**Debye temperature and Young's modulus of crystals that contain strontium**

Here we compare 13 crystals that contain strontium. For each one the table gives the Debye temperature and Young's modulus. The values come from PBE calculations in GPAW.

\begin{tabular}{lrr}
\hline
crystal & elastic Debye temperature (K) & Young's modulus (GPa) \\
\hline
SrTi2SnO6 (Fm-3m) & 608.0 & 244.4 \\
Sr2ZrTiO6 (Fm-3m) & 602.2 & 239.2 \\
SrZrO3 (cubic perovskite) & 567.2 & 228.1 \\
BaSr3S4 (Pm-3m) & 302.3 & 73.8 \\
Sr2SeS (P4/mmm) & 288.9 & 72.6 \\
Sr2AsH (P4/mmm) & 278.9 & 61.0 \\
SrSe (rock salt) & 259.2 & 66.8 \\
SrGa3 (Cu3Au type) & 258.3 & 64.5 \\
CsSrF3 (cubic perovskite) & 255.6 & 49.8 \\
K5SrCaP3 (I-4m2) & 252.9 & 31.4 \\
BaSrCl4 (P4/mmm) & 204.7 & 32.3 \\
SrAgSeCl (P4/nmm) & 198.0 & 41.1 \\
SrHg (CsCl type) & 149.0 & 38.5 \\
\hline
\end{tabular}

Crystals with a higher Debye temperature mostly have a higher Young's modulus as well. SrAgSeCl has a Debye temperature of 198.0 K and a Young's modulus of 41.1 GPa. K5SrCaP3 has a higher Debye temperature, 252.9 K. Its Young's modulus, 31.4 GPa, is nonetheless lower. This pair goes against the trend. The Debye temperature of SrTi2SnO6 is 608.0 K. This is the highest value here. The lowest value belongs to SrHg, at 149.0 K. The mean Debye temperature is 592.5 K for the 3 crystals that contain oxygen and 244.8 K for all others. Calculations like these leave open whether each crystal can actually be made. A few may exist only on paper.